## Crystals that contain selenium: band gaps

For 8 crystals that contain selenium the calculated band gaps are given below. The calculations used LDA and were run in GPAW. Structural relaxation was done beforehand with rev-vdW-DF2. The mean atomic mass column comes from the formulas, not from the calculations.

| crystal | structure | band gap (eV) | mean atomic mass (u) |
|---|---|---|---|
| Ti4TeSe3C2 | Amm2 | 0.00 | 58 |
| Mo2SeS3 | P3m1 | 0.72 | 61 |
| ReGeSe2S2 | P3m1 | 0.00 | 80 |
| W2SeS3 | P2/m | 0.85 | 90 |
| NbMoTe2SeS | P3m1 | 0.00 | 93 |
| W2Mo2TeSe7 | Pm | 0.83 | 103 |
| WMoTeSe3 | P3m1 | 0.71 | 107 |
| Hf3TaTe6Se2 | P3m1 | 0.00 | 137 |

In this table I see no clear relation between mean atomic mass and band gap. The mean band gap is 0.80 eV for the 3 crystals that contain tungsten and 0.14 eV for the rest. With LDA, calculated band gaps tend to come out smaller than the measured values.